# Sommerfeld coefficient, quasiparticle mass enhancement and maximum instantaneous d-shell moment of crystals of three elements

This screening covered 12 crystals of three elements. Their Sommerfeld coefficient, quasiparticle mass enhancement and maximum instantaneous d-shell moment were computed with PBEsol+DMFT in w2dynamics 1.1.5 on the bands of Quantum ESPRESSO 7.5 and are collected in the table. All calculations start from structures previously relaxed with PBEsol. The calculations assume a paramagnet at 600 K.

```
crystal,structure,Sommerfeld coefficient γ (mJ/(K²·mol of atoms)),mass enhancement,max. instantaneous moment of a d shell (μB)
CoNi3Ag4,R3m,17.532,3.6,1.9
FeNiAs,P-62m,13.415,3.1,2.1
Fe3Co4Ni,P-6m2,13.622,2.5,2.2
FeRh2Te4,P-1,4.662,2.3,2.0
VCuO2,P6_3/mmc,3.489,2.0,1.8
Mn3FeIr12,Im-3m,4.848,2.0,2.5
Al3Co4Ge,Pmmm,3.875,1.5,1.3
FeSiGe,I4/mmm,1.188,1.4,1.6
NbGe3O8,Cmmm,0.535,1.2,1.4
ZrGa5Co,P4/mmm,0.971,1.1,1.3
W3MoN4,P3m1,1.538,1.0,1.7
Ta3NbN2,P3m1,0.822,1.0,1.7
```

- Mean maximum instantaneous d-shell moment: 2.1 μB for the 5 crystals that contain iron, 1.6 μB for all others.
- There is a general trend for the maximum instantaneous d-shell moment and the Sommerfeld coefficient to rise together, although it does not hold for every crystal.
- The rule does not hold for every pair. Although Ta3NbN2 has the larger maximum instantaneous d-shell moment (1.7 μB, compared with 1.3 μB for Al3Co4Ge), its Sommerfeld coefficient of 0.822 mJ/(K²·mol of atoms) is smaller than the 3.875 mJ/(K²·mol of atoms) of Al3Co4Ge.